### Maximum zone-centre phonon frequency without LO shift and density across crystals of space group P4/mmm that contain oxygen

I ran PBEsol calculations in VASP for 11 crystals of space group P4/mmm that contain oxygen, and the table collects their maximum zone-centre phonon frequency without LO shift and density.

```json
[
  {"crystal": "VPbNO2", "max. phonon at Γ, no LO shift (cm⁻¹)": 534, "density (g/cm³)": 8.85},
  {"crystal": "ZrHfO4", "max. phonon at Γ, no LO shift (cm⁻¹)": 690, "density (g/cm³)": 8.64},
  {"crystal": "HfTiGe2O6", "max. phonon at Γ, no LO shift (cm⁻¹)": 824, "density (g/cm³)": 6.27},
  {"crystal": "Sr3HfTi2O9", "max. phonon at Γ, no LO shift (cm⁻¹)": 793, "density (g/cm³)": 6.03},
  {"crystal": "Ca2HfTiO6", "max. phonon at Γ, no LO shift (cm⁻¹)": 834, "density (g/cm³)": 5.37},
  {"crystal": "CaZr2SnO6", "max. phonon at Γ, no LO shift (cm⁻¹)": 789, "density (g/cm³)": 5.21},
  {"crystal": "Ca2ScTaO6", "max. phonon at Γ, no LO shift (cm⁻¹)": 828, "density (g/cm³)": 5.21},
  {"crystal": "SrCaZr2O6", "max. phonon at Γ, no LO shift (cm⁻¹)": 803, "density (g/cm³)": 4.83},
  {"crystal": "Ca2TiSnO6", "max. phonon at Γ, no LO shift (cm⁻¹)": 845, "density (g/cm³)": 4.65},
  {"crystal": "NaScTi2O6", "max. phonon at Γ, no LO shift (cm⁻¹)": 838, "density (g/cm³)": 3.94},
  {"crystal": "Mg2ZrTiO6", "max. phonon at Γ, no LO shift (cm⁻¹)": 896, "density (g/cm³)": 3.84}
]
```

- Of all entries, VPbNO2 has the highest density, at 8.85 g/cm³, and Mg2ZrTiO6 has the lowest, at 3.84 g/cm³.
- As a rule, the higher the density, the lower the maximum zone-centre phonon frequency without LO shift, although the trend is not strict.
- One exception is HfTiGe2O6: its density is higher than that of CaZr2SnO6 (6.27 g/cm³ against 5.21 g/cm³), yet its maximum zone-centre phonon frequency without LO shift is higher (824 cm⁻¹ against 789 cm⁻¹).
- Ca2HfTiO6 and SrCaZr2O6 likewise do not fit. Of the two, Ca2HfTiO6 has the higher density, 5.37 g/cm³ as opposed to 4.83 g/cm³, yet I get a maximum zone-centre phonon frequency without LO shift of 834 cm⁻¹ for Ca2HfTiO6, which is higher than the 803 cm⁻¹ of SrCaZr2O6.
- Of the entries, 6 contain titanium. Their mean density is 5.02 g/cm³, while the other crystals come to 6.55 g/cm³.